### Calculated lattice parameter a and elastic constant C12 for crystals with the zinc-blende structure

Below are 8 crystals with the zinc-blende structure. For each, the table gives lattice parameter a and elastic constant C12 as calculated with MACE-MPA-0+D3(BJ) in MACE 0.3.16.

```json
[
  {"crystal": "AlP", "a (Å)": 5.44, "C12 (GPa)": 85},
  {"crystal": "CdS", "a (Å)": 5.87, "C12 (GPa)": 54},
  {"crystal": "ZnSe", "a (Å)": 5.67, "C12 (GPa)": 55},
  {"crystal": "GaP", "a (Å)": 5.45, "C12 (GPa)": 65},
  {"crystal": "CdTe", "a (Å)": 6.55, "C12 (GPa)": 35},
  {"crystal": "ZnO", "a (Å)": 4.60, "C12 (GPa)": 126},
  {"crystal": "MgSe", "a (Å)": 5.93, "C12 (GPa)": 46},
  {"crystal": "InAs", "a (Å)": 6.13, "C12 (GPa)": 51}
]
```

The largest lattice parameter a is that of CdTe, at 6.55 Å. The smallest lattice parameter a is that of ZnO, at 4.60 Å. The lattice parameter a mostly runs against the elastic constant C12. A higher elastic constant C12 tends to mean a smaller lattice parameter a. InAs goes against this: its elastic constant C12 is higher than that of MgSe (51 GPa against 46 GPa), yet its lattice parameter a is larger (6.13 Å against 5.93 Å).